## Mean nearest-neighbour distance, energy above the bulk and layer spacing of sheets that contain tellurium

This table brings together 14 sheets that contain tellurium and their mean nearest-neighbour distance, energy above the bulk and layer spacing. The numbers come from PET-OMat-S+D3(BJ) calculations run in UPET 0.3.1.

```
crystal            form  mean nearest-neighbour distance (Å)  energy above the bulk (J/m²)  layer spacing (Å)
CuTe2Cl        2 layers                                2.430                           0.5             5.2934
InCuTe2        2 layers                                2.776                           0.5             5.8664
W3TeS5         2 layers                                2.440                           0.5             6.4460
Ga2TeS         2 layers                                2.480                           0.3             7.9663
GaTe           4 layers                                2.565                           0.3             8.2012
HgPbTe2        2 layers                                2.894                           0.4             8.2801
Ga3In3Te2Se4   2 layers                                2.561                           0.3             8.3181
AlGaIn2Te2Se2  2 layers                                2.584                           0.3             8.3783
ZnPbTe2        3 layers                                2.758                           0.3             8.3887
GaIn5Te3Se3    2 layers                                2.654                           0.3             8.4634
Sb4Te2SeS3     3 layers                                2.779                           0.3             9.5117
Bi2TeSeS       3 layers                                2.941                           0.4             9.6806
Bi4TeSe5       2 layers                                2.917                           0.4             9.7015
Bi4Te5Se       2 layers                                3.070                           0.4            10.0693
```

On the whole, crystals with a larger layer spacing also have a larger mean nearest-neighbour distance, though not every pair follows this. Ga3In3Te2Se4 goes against this: its layer spacing is larger than that of InCuTe2 (8.3181 Å against 5.8664 Å), yet its mean nearest-neighbour distance is smaller (2.561 Å against 2.776 Å). No crystal here goes above the mean nearest-neighbour distance of Bi4Te5Se, which is 3.070 Å, or below that of CuTe2Cl, which is 2.430 Å.